Crystals that contain sulfur: bulk modulus and elastic constant C33

The table below lists the bulk modulus and elastic constant C33 of 15 crystals that contain sulfur, all calculated with PET-MAD-S 1.6 in UPET.

<table>
<tr><th>crystal</th><th>structure</th><th>bulk modulus (GPa)</th><th>C33 (GPa)</th></tr>
<tr><td>Ba3SeS2</td><td>P-6m2</td><td>42</td><td>81.61</td></tr>
<tr><td>Mg2HgTe2S</td><td>P3m1</td><td>42</td><td>74.09</td></tr>
<tr><td>Na2CdSiS4</td><td>I-42m</td><td>42</td><td>66.21</td></tr>
<tr><td>KMg2GaS4</td><td>I-42m</td><td>42</td><td>33.13</td></tr>
<tr><td>LiAlS2</td><td>P3m1</td><td>43</td><td>62.74</td></tr>
<tr><td>Li2ZnSiS4</td><td>I-4</td><td>47</td><td>65.51</td></tr>
<tr><td>InAuS2</td><td>P3m1</td><td>48</td><td>69.00</td></tr>
<tr><td>Hg4Se3S</td><td>P3m1</td><td>48</td><td>81.41</td></tr>
<tr><td>Mg2SnPb2S5</td><td>R3m</td><td>62</td><td>109.50</td></tr>
<tr><td>Zn5Hg3SeS7</td><td>P3m1</td><td>64</td><td>126.00</td></tr>
<tr><td>MgZn5Se3S3</td><td>P3m1</td><td>65</td><td>119.54</td></tr>
<tr><td>Cd2SeS</td><td>R-3m</td><td>73</td><td>115.53</td></tr>
<tr><td>Cu2HgSiS4</td><td>I-4</td><td>74</td><td>96.07</td></tr>
<tr><td>AlCuSeS</td><td>P-4</td><td>74</td><td>100.32</td></tr>
<tr><td>LuAl2GaS6</td><td>R3</td><td>91</td><td>140.83</td></tr>
</table>

Taking only the 3 crystals that contain aluminium gives a mean bulk modulus of 69 GPa. The rest of the table gives 54 GPa. By and large, the elastic constant C33 rises with the bulk modulus. Crystals whose bulk modulus is higher tend to have an elastic constant C33 that is higher. Li2ZnSiS4 goes against this: its bulk modulus is higher than that of Ba3SeS2 (47 GPa against 42 GPa), yet its elastic constant C33 is lower (65.51 GPa against 81.61 GPa).